**Band gaps for crystals that contain oxygen**

Below you will find 18 crystals that contain oxygen. Their band gaps were computed with AM05 in Quantum ESPRESSO 7.5. Before running these calculations, we relaxed all structures with PBEsol. We list the mean atomic mass for reference. It is obtained from the formula alone.

```
crystal     structure  mean atomic mass (u)  band gap (eV)
HfO2         P4_2/mnm                 70.16            4.0
BaSrZrHfO6     P4/nmm                 59.07            3.4
HfTiO4         I4_1/a                 48.39            3.3
Sr2ZrTiO6        P4mm                 41.03            2.6
Zn2SiO4        spinel                 31.83            2.5
La2SeO2         P-3m1                 77.76            2.4
WSnO5            I4mm                 54.65            2.1
TaSbO5           I4mm                 54.67            1.8
ZrTi2GeO8       I-4m2                 32.30            1.8
GeO2           rutile                 34.88            1.4
LiSb3O8        P2_1/c                 41.68            1.1
La2CuO4          Cmce                 57.91            0.0
MnIn4FeO8       F-43m                 49.86            0.0
CoPdO2           R-3m                 49.34            0.0
FeSbO3            R3c                 45.12            0.0
La2NiSnO6      P4/mmm                 55.12            0.0
CdO         rock salt                 64.20            0.0
NbO2           rutile                 41.63            0.0
```

Compare TaSbO5 and La2NiSnO6. Their mean atomic mass is close (54.67 u versus 55.12 u), while their band gap is not (1.8 eV versus 0.0 eV). In this table there is no clear relation between mean atomic mass and band gap. Crystals that contain hafnium (3 of them) have a mean band gap of 3.6 eV, whereas the other crystals average 1.0 eV.

Calculations of this kind do not tell us whether all of these crystals can actually be made. Some of them exist only on paper.